Ran 8 crystals that contain tantalum in UPET 0.3.1 with PET-OMAD-S. The table lists the resulting density and volume per atom.

| crystal | structure | density (g/cm³) | volume per atom (Å³) |
|---|---|---|---|
| LiTaO3 | P6_322 | 8.0 | 9.8 |
| TaBiO4 | Cmmm | 8.9 | 14.1 |
| Ta2AlB6 | R-3m | 9.4 | 8.9 |
| MgTaOs2C4 | P4mm | 11.4 | 11.6 |
| Ta2SN | Amm2 | 12.3 | 13.8 |
| Ta2Nb2Bi3As | C2 | 12.3 | 21.1 |
| TiTaW2 | Cmm2 | 15.2 | 16.2 |
| HfTa | Cmmm | 15.5 | 19.2 |

Where the density is higher, the volume per atom is mostly larger as well. MgTaOs2C4 is an exception with respect to TaBiO4. Its density is higher (11.4 g/cm³ against 8.9 g/cm³), but its volume per atom is smaller (11.6 Å³ against 14.1 Å³). Density follows from two numbers. One is the mean atomic mass in u. The other is the volume per atom in Å³. Mass over volume, times 1.6605, gives g/cm³. Ta2Nb2Bi3As has the largest volume per atom in the table, 21.1 Å³. Ta2AlB6 has the smallest, 8.9 Å³.